For 9 crystals that contain arsenic, the bulk modulus, volume per atom, elastic constant C13 and density were calculated at the r2SCAN+D3(BJ) level in the unnamed plane-wave code. The results are tabulated below. It was not determined here whether each crystal could actually be produced. Some existed only as calculated structures.

| crystal | structure | bulk modulus (GPa) | volume per atom (Å³) | C13 (GPa) | density (g/cm³) |
|---|---|---|---|---|---|
| Al3AsP2 | P3m1 | 87.7 | 21.03 | 45 | 2.87 |
| Al2AsP | R3m | 85.2 | 21.41 | 43 | 3.10 |
| AlInAsP | P3m1 | 73.6 | 23.90 | 38 | 4.30 |
| Al3Ga2InAs6 | P31m | 74.0 | 23.34 | 34 | 4.65 |
| AlInSbAs | P3m1 | 58.6 | 28.46 | 29 | 4.94 |
| In2AsP | R3m | 65.1 | 26.72 | 37 | 5.21 |
| CdAsSe3 | R-3 | 27.9 | 25.74 | 10 | 5.47 |
| TiNbAsC | P4/mmm | 194.3 | 14.03 | 71 | 6.74 |
| TaAs | I4_1md | 194.2 | 17.09 | 124 | 12.43 |

As a rule, where the bulk modulus was higher, the elastic constant C13 was higher too. The trend did not hold for Al3Ga2InAs6 compared with AlInAsP. Although Al3Ga2InAs6 had the higher bulk modulus (74.0 GPa versus 73.6 GPa), its elastic constant C13 (34 GPa) was lower than that of AlInAsP (38 GPa). The elastic constant C13 ranged from 10 GPa for CdAsSe3 to 124 GPa for TaAs. The bulk modulus of TiNbAsC (194.3 GPa) was close to that of TaAs (194.2 GPa), while the elastic constant C13 differed markedly, at 71 GPa and 124 GPa.